### Density of states near the Fermi level and substitution energy of vanadium-doped crystals

What follows is a table of 18 vanadium-doped crystals with their density of states near the Fermi level and substitution energy. None of the values is measured. All were calculated at the PBE level using GPAW 26.7.0.

| crystal | crystal structure | defect | DOS within 0.4 eV of the Fermi level (states/eV per atom) | substitution energy (eV) |
|---|---|---|---|---|
| NbSi2 | P6_422 | V-doped, cell of 27 atoms | 0.34 | 0.47 |
| TaNbP2 | P-6m2 | V-doped, cell of 36 atoms | 0.26 | 0.54 |
| Zr2HfCN2 | P3m1 | V-doped, cell of 24 atoms | 0.34 | 1.89 |
| Ti2RuRe | Heusler | V-doped, cell of 32 atoms | 0.64 | 0.59 |
| TaNbWP3 | P3m1 | V-doped, cell of 24 atoms | 0.36 | 0.33 |
| ZrP2 | Pnma | V-doped, cell of 24 atoms | 0.29 | 2.38 |
| Al4W | I4/m | V-doped, cell of 25 atoms | 0.50 | -0.19 |
| Ta2NbC2 | R-3m | V-doped, cell of 35 atoms | 0.36 | 0.44 |
| Hf5Si3N | P6_3/mcm | V-doped, cell of 36 atoms | 0.36 | 0.00 |
| TaCuS2 | P6_3mc | V-doped, cell of 32 atoms | 0.07 | 0.39 |
| TiNb3Mo2C3 | P3m1 | V-doped, cell of 36 atoms | 0.52 | 0.40 |
| TiTaAl6 | P4/mmm | V-doped, +1% biaxial strain in the (001) plane, cell of 32 atoms | 0.31 | 0.56 |
| WSiGe | I4mm | V-doped, cell of 27 atoms | 0.24 | -0.56 |
| ZrHfMo4 | F-43m | V-doped, cell of 24 atoms | 0.69 | 1.61 |
| TiTaWC3 | I4mm | V-doped, cell of 30 atoms | 0.35 | 0.46 |
| Nb2W | P-3m1 | V-doped, +1% biaxial strain in the (0001) plane, cell of 27 atoms | 0.98 | 0.36 |
| WMoSi4 | P4/mmm | V-doped, cell of 24 atoms | 0.19 | -0.30 |
| TaSiC2 | P6_3mc | V-doped, cell of 32 atoms | 0.37 | -0.04 |

The density of states near the Fermi level spans from 0.07 states/eV per atom for V-doped TaCuS2 up to 0.98 states/eV per atom for V-doped Nb2W. In this set, the density of states near the Fermi level does not follow the substitution energy in any recognisable way. Here the defects are neutral, and the energies refer to exchange of atoms with the pure elements.